### Palladium-doped crystals: distance to the site's neighbours and substitution energy

The table lists distance to the site's neighbours and substitution energy for 9 palladium-doped crystals. All values were calculated with SevenNet-0 in SevenNet 0.13.0.

```
crystal  crystal structure                      defect  mean distance to neighbours (Å)  substitution energy (eV)
PtSi                  Pnma  Pd-doped, cell of 32 atoms                           2.6963                       0.2
ScAl             CsCl type  Pd-doped, cell of 32 atoms                           2.8620                      -0.9
Si2N2O              Cmc2_1  Pd-doped, cell of 60 atoms                           1.9667                       7.4
Cu                     fcc  Pd-doped, cell of 27 atoms                           2.5977                      -0.3
SrTiO3              I4/mcm  Pd-doped, cell of 40 atoms                           2.0238                       8.6
Pt2Si3            P6_3/mmc  Pd-doped, cell of 30 atoms                           2.5924                       0.4
Al4NiRu               R-3m  Pd-doped, cell of 24 atoms                           2.5933                      -1.2
AlNi6Cu             P4/mmm  Pd-doped, cell of 32 atoms                           2.5536                       0.2
NbCuWMo              F-43m  Pd-doped, cell of 32 atoms                           2.7735                      -0.6
```

- The substitution energy ranges from -1.2 eV for Pd-doped Al4NiRu to 8.6 eV for Pd-doped SrTiO3.
- Crystals with a larger distance to the site's neighbours mostly have a lower substitution energy.
- Pd-doped PtSi and Pd-doped Al4NiRu are one exception. The distance to the site's neighbours of Pd-doped PtSi is larger (2.6963 Å against 2.5933 Å). But its substitution energy is higher (0.2 eV against -1.2 eV).
- The mean substitution energy is -0.6 eV for the 3 crystals that contain aluminium, and 2.6 eV for the others.

Two conventions apply. The defects are neutral, and atoms are exchanged with the pure elements.